Table of maximum gap near the Fermi level and maximum atomic spin moment for point defects in crystals that contain oxygen

The table lists the maximum gap near the Fermi level and maximum atomic spin moment of 11 point defects in crystals that contain oxygen. All values were calculated with HSEsol in the unnamed code. The crystal structures were relaxed beforehand with a different method, r2SCAN.

| crystal | crystal structure | defect | max. gap near the Fermi level (eV) | max. spin moment of an atom (μB) |
|---|---|---|---|---|
| ScFeBi2O6 | R3 | 4.17% Cl | 1.5 | 3.89 |
| CrReO4 | P-43m | 6.25% N | 0.4 | 3.24 |
| ScInSi2O7 | C2 | Si vacancy, cell of 32 atoms | 2.3 | 1.03 |
| Li2TaNbO6 | R3 | Nb vacancy, cell of 39 atoms | 1.6 | 0.99 |
| Sc3GaO6 | R-3 | Sc vacancy (site 2 of 2), cell of 39 atoms | 3.8 | 0.74 |
| YScSi2O7 | C2 | Ga-doped, cell of 33 atoms | 4.8 | 0.68 |
| TaNbO5 | Pm | N-doped, cell of 28 atoms | 2.2 | 0.63 |
| TaAlO4 | Pbcn | W-doped, cell of 48 atoms | 2.7 | 0.43 |
| Na2CO3 | C2/m | 25% B | 4.3 | 0.26 |
| CsPH2O4 | P2_1 | 25% Sn | 4.4 | 0.21 |
| La4Zr3HfO14 | R-3m | F-doped, cell of 44 atoms | 3.5 | 0.08 |

In most cases a larger maximum gap near the Fermi level goes with a smaller maximum atomic spin moment. This is a tendency, not a law. An exception: Ga-doped YScSi2O7 has a larger maximum gap near the Fermi level than F-doped La4Zr3HfO14 (4.8 eV against 3.5 eV). Its maximum atomic spin moment is larger all the same (0.68 μB against 0.08 μB). The tendency also fails for the Sc vacancy in Sc3GaO6 compared with N-doped TaNbO5. The Sc vacancy in Sc3GaO6 has the larger maximum gap near the Fermi level (3.8 eV against 2.2 eV). Its maximum atomic spin moment is nevertheless larger (0.74 μB against 0.63 μB). The largest maximum gap near the Fermi level belongs to Ga-doped YScSi2O7, at 4.8 eV. The smallest maximum gap near the Fermi level belongs to CrReO4 with 6.25% N, at 0.4 eV.